We ran rigid-ion Morse calculations in LAMMPS on 17 crystals that contain manganese, and what you see in the table are the resulting Poisson's ratio and Young's modulus. Calculations of this kind do not show whether all of these crystals can be made, and some of them exist only on paper.

| crystal | structure | Poisson's ratio | Young's modulus (GPa) |
|---|---|---|---|
| Sr2MnO3 | C2/c | 0.3291 | 64.60 |
| MnZnO2 | P3m1 | 0.3903 | 75.01 |
| MnZn5O6 | P3m1 | 0.3854 | 94.14 |
| MnZn5O6 | Cm | 0.3848 | 94.60 |
| BaMgMnO3 | Imm2 | 0.2958 | 118.13 |
| MnSiO3 | R-3 | 0.3441 | 152.14 |
| MnZnSn2O6 | R3 | 0.3072 | 160.77 |
| Ti2Mn3NiO8 | R-3m | 0.2930 | 175.29 |
| TiMnNiO4 | Imma | 0.2943 | 186.00 |
| Mn3Co2O5 | R-3m | 0.2558 | 204.33 |
| Mn2SiO4 | spinel | 0.2732 | 205.52 |
| Mn2NiO3 | P-3m1 | 0.2535 | 216.62 |
| MnSnO3 | R3c | 0.2703 | 229.44 |
| ZrMn2SnO6 | R3 | 0.2745 | 231.75 |
| ZrMnO3 | R3c | 0.2758 | 237.48 |
| ZrMn2GeO6 | R3 | 0.2863 | 248.94 |
| MnZn3O4 | Pm-3m | 0.2510 | 251.27 |

If you sort by Poisson's ratio, the Young's modulus mostly goes down, so a higher Poisson's ratio tends to come with a lower Young's modulus. Against the trend, ZrMn2GeO6 has a higher Poisson's ratio than Mn3Co2O5, 0.2863 against 0.2558, and a Young's modulus that is higher, 248.94 GPa against 204.33 GPa. Among these crystals, MnZn3O4 has the highest Young's modulus, 251.27 GPa, while Sr2MnO3 has the lowest, 64.60 GPa.